This table holds calculated lattice parameter b and lattice parameter a of 9 crystals of space group P2_1/c that contain arsenic. Method: SevenNet-l3i5, program: SevenNet.

<table>
<tr><th>crystal</th><th>b (Å)</th><th>a (Å)</th></tr>
<tr><td>Ba2As2O5</td><td>7.416</td><td>7.009</td></tr>
<tr><td>IrAs2</td><td>6.158</td><td>6.149</td></tr>
<tr><td>CoAgAs4</td><td>6.028</td><td>6.073</td></tr>
<tr><td>OsAsS</td><td>5.946</td><td>6.009</td></tr>
<tr><td>RuAsS</td><td>5.930</td><td>5.971</td></tr>
<tr><td>NiPtAs4</td><td>5.926</td><td>5.950</td></tr>
<tr><td>FeAsSe</td><td>5.872</td><td>5.942</td></tr>
<tr><td>CoAs2</td><td>5.868</td><td>5.939</td></tr>
<tr><td>FeAsS</td><td>5.676</td><td>5.735</td></tr>
</table>

The order by lattice parameter b and the order by lattice parameter a are identical, without exception. Ba2As2O5 has the largest lattice parameter b in the table, 7.416 Å, and FeAsS the smallest, 5.676 Å.